The following 16 crystals of two elements were calculated with RPBE in GPAW. The table gives their density of states near the Fermi level and Fermi velocity. Geometries come from a prior relaxation with PBE. No calculation is needed for the mean atomic mass, which is fixed by the formula.

```
crystal   structure  DOS within 0.2 eV of the Fermi level (states/eV per atom)  mean atomic mass (u)  mean Fermi velocity (×10⁵ m/s)
SiSn      CsCl type                                                      0.551                  73.4                          13.191
Zn3Cd          Pmm2                                                      0.266                  77.1                          10.969
GeSn           Fmmm                                                      0.398                  95.7                           8.856
PtSb      NiAs type                                                      0.486                 158.4                           7.411
W3Mo           P2/m                                                      0.494                 161.9                           7.202
TiN       rock salt                                                      0.425                  30.9                           7.028
Cu2Pt          Immm                                                      0.412                 107.4                           6.443
NiAs2      fluorite                                                      0.319                  69.5                           5.403
PtRu2     CdI2 type                                                      1.065                 132.4                           5.092
NiRu      CsCl type                                                      1.202                  79.9                           4.028
HfGa        WC type                                                      1.043                 124.1                           3.957
AgW3           P2/m                                                      0.665                 164.8                           3.678
NiRu2     CdI2 type                                                      1.438                  86.9                           3.577
CuRh      CsCl type                                                      1.265                  83.2                           3.226
MnNi3    Cu3Au type                                                      0.995                  57.8                           2.670
FeCo3         P-6m2                                                      1.042                  58.2                           2.561
```

At 1.438 states/eV per atom, the density of states near the Fermi level of NiRu2 is the highest in the set. The density of states near the Fermi level of Zn3Cd, 0.266 states/eV per atom, is the lowest. There is an inverse tendency: where the Fermi velocity is higher, the density of states near the Fermi level is usually lower. One exception is SiSn compared with NiAs2. Its Fermi velocity of 13.191 ×10⁵ m/s exceeds the 5.403 ×10⁵ m/s of NiAs2, while its density of states near the Fermi level of 0.551 states/eV per atom is higher than the 0.319 states/eV per atom of NiAs2. A mean density of states near the Fermi level of 1.235 states/eV per atom is found for the 3 crystals that contain ruthenium. The other crystals average 0.643 states/eV per atom.